**Table of mean nearest-neighbour distance, elastic constant C11 and Poisson's ratio for crystals that contain tin**

We look at 10 crystals that contain tin. The table gives their mean nearest-neighbour distance, elastic constant C11 and Poisson's ratio. The values were calculated in SevenNet with SevenNet-l3i5.

```
crystal,mean nearest-neighbour distance (Å),C11 (GPa),Poisson's ratio
SiSn (NiAs type),2.85,51.15,0.3856
Si3Sn7 (R3m),2.67,64.88,0.3270
Si7Sn9 (P3m1),2.61,75.38,0.3402
AuPdSnSb (P3m1),2.79,103.66,0.4154
SiGe2Sn (P-4m2),2.49,105.49,0.3336
FePdSn2 (P6/mmm),2.73,156.36,0.3743
Ni2WSn (Heusler),2.64,229.32,0.4081
HfSnO4 (P-42_1m),2.09,238.54,0.3039
ZnCdSn2O6 (R3),2.09,244.22,0.3698
Mg2GeSnO6 (R3),1.98,303.63,0.2704
```

As a rule, the mean nearest-neighbour distance is smaller in the crystals whose elastic constant C11 is higher. The rule is not strict. FePdSn2 has a higher elastic constant C11 than Si7Sn9 (156.36 GPa against 75.38 GPa). Yet its mean nearest-neighbour distance is larger: 2.73 Å against 2.61 Å. The mean nearest-neighbour distance ranges from 1.98 Å for Mg2GeSnO6 to 2.85 Å for SiSn. A calculation like this does not show that a crystal can be made. Some of these crystals exist only on paper.